### Calculated formation energy, band gap and effective hole mass of crystals that contain selenium

For 11 crystals that contain selenium we list here the formation energy, band gap and effective hole mass, which were obtained from calculations with PBEsol, carried out in VASP.

| crystal | structure | formation energy (eV/atom) | band gap (eV) | hole mass (mₑ) |
|---|---|---|---|---|
| Mg3CdSe3S | R3m | -1.0868 | 2.013 | 0.47 |
| Sc3AgAs2Se2 | P-4m2 | -0.8683 | 1.006 | 0.91 |
| MgZn3Se4 | Cc | -0.7895 | 1.497 | 0.33 |
| MgPbSe2 | P6_3mc | -0.7160 | 1.182 | 0.52 |
| ZnCd5Se4S2 | R3 | -0.5951 | 0.777 | 0.21 |
| Rh3IrSb4Se4 | R3 | -0.5717 | 0.615 | 0.34 |
| Al2CdTe2Se2 | P1 | -0.5380 | 0.441 | 0.28 |
| ZnPbSe2 | R3m | -0.4195 | 0.514 | 0.46 |
| Cd8Te6SeS | F-43m | -0.4131 | 0.495 | 0.13 |
| NaCuH2Se2 | C2 | -0.2139 | 1.890 | 1.14 |
| HgSe2C2 | Pc | 0.6061 | 1.805 | 0.98 |

Of the crystals listed, NaCuH2Se2 has the largest effective hole mass, 1.14 mₑ, and Cd8Te6SeS the smallest, at 0.13 mₑ. The effective hole mass and the band gap tend to go together: where the effective hole mass is larger, the band gap is mostly larger as well. Compare Sc3AgAs2Se2 and Mg3CdSe3S. Although the effective hole mass of Sc3AgAs2Se2 is larger (0.91 mₑ against 0.47 mₑ), its band gap (1.006 eV) is smaller than the 2.013 eV of Mg3CdSe3S. ZnPbSe2 and MgZn3Se4 form another such case. The effective hole mass of ZnPbSe2 (0.46 mₑ) is larger than that of MgZn3Se4 (0.33 mₑ), and still the band gap of ZnPbSe2 is smaller, at 0.514 eV compared with 1.497 eV. A mean effective hole mass of 0.27 mₑ is found for the 4 crystals that contain cadmium, and of 0.67 mₑ for the rest. It is well established that PBEsol tends to give band gaps smaller than those found by measurement.